# Crystals of space group C2/m and their formation energy, band gap on the k-point mesh and volume per atom

This table covers formation energy, band gap on the k-point mesh and volume per atom for 15 crystals of space group C2/m. The numbers come from calculations. They were run in VASP 6.6.1 with PBE+U. Zero stands for any gap under 0.1 eV.

| crystal | formation energy (eV/atom) | gap on the k-point mesh (eV) | volume per atom (Å³) |
|---|---|---|---|
| EuHfCu7 | −0.05 | 0.0 | 15.2 |
| MgFe3Hg3O8 | −1.21 | 0.0 | 12.6 |
| V2Ag3SbO6 | −1.51 | 0.0 | 14.8 |
| Mn3Fe4HgO12 | −1.60 | 0.0 | 10.7 |
| Mn4Sn2O9F2 | −1.81 | 0.0 | 11.9 |
| Cs2Mn6O13 | −1.75 | 0.0 | 13.3 |
| KMn2Mo2O10 | −1.98 | 0.2 | 16.3 |
| RbDyCoO3 | −2.38 | 0.8 | 15.7 |
| SrV4O8 | −2.63 | 0.9 | 14.4 |
| VAl2Fe3O8 | −2.39 | 1.2 | 10.6 |
| Na3Cr2BiO6 | −2.00 | 1.5 | 12.4 |
| Cs2V2Ga2O7 | −2.08 | 2.0 | 22.2 |
| VCo3AsO8 | −1.74 | 2.2 | 11.3 |
| Ba2MnZn2F10 | −3.32 | 3.6 | 14.7 |
| Zr2MnTlF11 | −3.61 | 4.1 | 16.9 |

The formation energy and the band gap on the k-point mesh tend to move in opposite directions. A higher formation energy usually comes with a smaller band gap on the k-point mesh. VCo3AsO8 and RbDyCoO3 break this trend. VCo3AsO8 has the higher formation energy of the two, −1.74 eV/atom against −2.38 eV/atom. Yet its band gap on the k-point mesh is larger: 2.2 eV against 0.8 eV. Cs2Mn6O13 and VCo3AsO8 have nearly the same formation energy: −1.75 eV/atom and −1.74 eV/atom. Their band gap on the k-point mesh differs clearly: 0.0 eV and 2.2 eV.